# Lattice parameter a, formation energy, elastic constant C12 and elastic constant C11 of crystals with the fluorite structure

The table lists the lattice parameter a, formation energy, elastic constant C12 and elastic constant C11 of 7 crystals with the fluorite structure. The values were calculated with MACE-MPA-0 in MACE 0.3.16.

```
crystal,a (Å),formation energy (eV/atom),C12 (GPa),C11 (GPa)
HgSn2,7.0991,0.1378,38.19,36
PtSn2,6.5598,-0.4664,59.40,132
ZrSe2,6.5881,-1.0490,63.03,106
ZrS2,6.2638,-1.2835,71.83,163
CoCu2,5.5982,0.6774,84.82,95
ZrO2,5.1581,-3.4540,91.94,509
RuSi2,5.6807,-0.2638,171.82,122
```

The lowest formation energy is found for ZrO2, with -3.4540 eV/atom. The highest is found for CoCu2, with 0.6774 eV/atom. Crystals with a higher formation energy mostly have a lower elastic constant C11. PtSn2 and ZrSe2 are an exception. PtSn2 has the higher formation energy (-0.4664 eV/atom against -1.0490 eV/atom). Yet its elastic constant C11 is higher, at 132 GPa against 106 GPa. Down the group, the formation energy rises at each step: ZrO2 -3.4540 eV/atom, ZrS2 -1.2835 eV/atom, ZrSe2 -1.0490 eV/atom.